Calculated formation energy, mean nearest-neighbour distance and band gap for crystals of space group R3

The table lists the formation energy, mean nearest-neighbour distance and band gap of 8 crystals of space group R3, calculated with PBEsol in Quantum ESPRESSO. As is usual for PBEsol, the calculated band gaps are likely smaller than measured ones.

```
crystal	formation energy (eV/atom)	mean nearest-neighbour distance (Å)	band gap (eV)
W2MoN3	-0.26	1.9808	0.0
Nb2V3WC3	-0.46	2.0594	0.0
Li7HfO6	-2.16	1.9209	0.0
Zn2HgO3	-1.01	2.0039	0.0
Zr3Nb3SnSb	-0.31	2.7711	0.0
YIn3O6	-2.14	2.1371	2.0
YGa3O6	-2.31	1.9669	2.9
YAl3O6	-3.18	1.9075	5.0
```

Across the table, band gap and formation energy mostly move in opposite directions, a larger band gap usually meaning a lower formation energy. YIn3O6 runs against this trend: its band gap is larger than that of Li7HfO6 (2.0 eV against 0.0 eV), yet its formation energy, at -2.14 eV/atom, is higher than the -2.16 eV/atom of Li7HfO6. The series YAl3O6 -3.18 eV/atom, YGa3O6 -2.31 eV/atom, YIn3O6 -2.14 eV/atom shows the formation energy going up at each step down the group.